For 15 platinum vacancies, the table gives the outward shift of the neighbours, defect formation energy and maximum shift of a host atom as calculated with SevenNet-0 in SevenNet 0.13.0.

```
crystal   crystal structure                                                                               defect  mean outward shift of neighbours (Å)  defect formation energy (eV)  max. shift of a host atom (Å)
NaPt2           cubic Laves                                                         Pt vacancy, cell of 23 atoms                                -0.026                          1.72                           0.04
Li2PtSb               F-43m                                                         Pt vacancy, cell of 31 atoms                                -0.043                          1.06                           0.07
TiPt3                  Cmmm  Pt vacancy (site 1 of 2), −0.5% biaxial strain in the (110) plane, cell of 31 atoms                                -0.045                          1.29                           0.09
Cu3Pt            Cu3Au type                                                         Pt vacancy, cell of 31 atoms                                -0.046                          0.87                           0.05
Pt2Si                  Fmmm                Pt vacancy, +1.2% biaxial strain in the (110) plane, cell of 23 atoms                                -0.047                          1.09                           0.07
Pt2Sn3             P6_3/mmc                                                         Pt vacancy, cell of 29 atoms                                -0.049                          0.02                           0.12
Pt                      fcc                                                         Pt vacancy, cell of 26 atoms                                -0.054                          0.80                           0.05
FeCo6Pt              P4/mmm                                                         Pt vacancy, cell of 31 atoms                                -0.058                          1.46                           0.09
FeNi6Pt               Fm-3m                                                         Pt vacancy, cell of 31 atoms                                -0.069                          1.51                           0.07
PtSn4                  Ccce                                                         Pt vacancy, cell of 29 atoms                                -0.080                          0.23                           0.14
PtSi                   Pnma                                                         Pt vacancy, cell of 31 atoms                                -0.090                          1.45                           0.22
Pt4Ru                I4/mmm                                 Pt vacancy (next to 8 Pt and 4 Ru), cell of 24 atoms                                -0.091                          1.20                           0.20
NiPtSi2              Pmn2_1                                                         Pt vacancy, cell of 31 atoms                                -0.091                          1.88                           0.31
Cs2PtCl6              Fm-3m                                                         Pt vacancy, cell of 35 atoms                                -0.143                          4.09                           1.97
PtS2                      –                                                  Pt vacancy, sheet, cell of 35 atoms                                -0.190                          1.80                           0.59
```

The maximum shift of a host atom ranges from 0.04 Å for the Pt vacancy in NaPt2 to 1.97 Å for the Pt vacancy in Cs2PtCl6. As a tendency, a smaller maximum shift of a host atom is found together with a larger outward shift of the neighbours. One exception is the Pt vacancy in TiPt3, whose outward shift of the neighbours (-0.045 Å) is larger than that of the Pt vacancy in Pt (-0.054 Å) while its maximum shift of a host atom (0.09 Å) is larger than that of the Pt vacancy in Pt (0.05 Å). The Pt vacancy in Pt2Sn3 and the Pt vacancy in FeNi6Pt also run counter to the trend, with outward shift of the neighbours values of -0.049 Å and -0.069 Å but maximum shift of a host atom values of 0.12 Å and 0.07 Å, respectively, i.e., a larger outward shift of the neighbours but a larger maximum shift of a host atom for the Pt vacancy in Pt2Sn3. The defects are neutral, and their energies refer to atoms exchanged with the pure elements.